On the maximum zone-centre phonon frequency without LO shift, minimum optical phonon frequency and mean nearest-neighbour distance of crystals that contain tungsten

We consider here 11 crystals that contain tungsten, whose maximum zone-centre phonon frequency without LO shift, minimum optical phonon frequency and mean nearest-neighbour distance were computed with PET-MAD-S 1.6 in UPET and are listed in the table that follows. The column giving the mean atomic mass is derived from the formula, not from the calculations.

```
crystal    structure  mean atomic mass (u)  max. phonon at Γ, no LO shift (cm⁻¹)  min. optical phonon at Γ (cm⁻¹)  mean nearest-neighbour distance (Å)
Ti2WMoC4        C2/m                  52.9                                684.41                             −152                               2.1597
Ca2ZnWO6        I4/m                  42.5                                843.05                             −140                               2.0237
NbAl6W2         C222                  69.2                                374.15                              −98                               2.6295
HfTi2WO8        Pmm2                  48.8                                936.16                              −83                               1.8861
CuWPb2Se6       I4/m                 113.6                                251.19                              −78                               2.6085
Cs2TlWF6       Fm-3m                  76.8                                498.14                              −57                               2.3546
HfWSe5          I4mm                 108.2                                313.23                              −45                               2.4077
MgWO4       I4_1/amd                  45.4                                981.57                              −44                               1.8200
Nb2W3           C2/m                 147.5                                208.97                              108                               2.7699
Nb3W5          Im-3m                 149.7                                223.31                              116                               2.7894
TiW           P2_1/m                 115.9                                250.52                              129                               2.7018
```

The minimum optical phonon frequency is highest for TiW, with 129 cm⁻¹, and lowest for Ti2WMoC4, with −152 cm⁻¹. A higher mean atomic mass tends to accompany a higher minimum optical phonon frequency in this table. Compare NbAl6W2 with MgWO4: the mean atomic mass is higher for NbAl6W2 (69.2 u, against 45.4 u), whereas the minimum optical phonon frequency is lower (−98 cm⁻¹, against −44 cm⁻¹). Those crystals that contain niobium, 3 in number, average 42 cm⁻¹ in minimum optical phonon frequency, whereas the rest average −59 cm⁻¹. As is customary, imaginary phonon frequencies appear in the table as negative numbers. Any such value indicates that the structure in question is not stable as it stands.